Calculated formation energy, density and effective hole mass of crystals of four elements

The table below lists the formation energy, density and effective hole mass of 11 crystals of four elements, all calculated with PBE in SIESTA.

| crystal | formation energy (eV/atom) | density (g/cm³) | hole mass (mₑ) |
|---|---|---|---|
| Ba3HfSn2O9 (P4/mmm) | -2.60 | 7.213 | 1.6 |
| ZrHfTi2O8 (Imm2) | -3.28 | 5.786 | 2.1 |
| YSc2InN4 (Cccm) | -1.48 | 5.659 | 0.3 |
| YSc2InN4 (Cmme) | -1.48 | 5.650 | 0.3 |
| Ti2SnPbO6 (R-3) | -2.21 | 5.332 | 2.0 |
| Zn2SiGeN4 (Pc) | -0.58 | 5.311 | 0.7 |
| Y2ScAlO6 (R3) | -3.54 | 4.866 | 1.1 |
| Mn3HgSeS3 (Pm) | -0.54 | 4.705 | 0.3 |
| ZnAg2GeS4 (I-42m) | -0.34 | 4.426 | 0.3 |
| ScAl2InN4 (P3m1) | -1.14 | 4.300 | 0.6 |
| AlGa2In3P6 (P3m1) | -0.32 | 4.016 | 0.2 |

As a rule, though not without exceptions, the crystals whose formation energy is higher are those whose density is lower. You can see an exception in YSc2InN4 (Cccm) and Y2ScAlO6: YSc2InN4 (Cccm) has the higher formation energy of the two, -1.48 eV/atom compared with -3.54 eV/atom, and still its density (5.659 g/cm³) is higher than that of Y2ScAlO6 (4.866 g/cm³). As for the density, the two ends of the range are marked by Ba3HfSn2O9 with 7.213 g/cm³ and by AlGa2In3P6 with 4.016 g/cm³. Grouping the crystals gives the following means for the density: 4.394 g/cm³ for the 3 that contain aluminium, and 5.510 g/cm³ for the remainder.

Whether all of these crystals can be made is not something these calculations reveal, and some exist only on paper.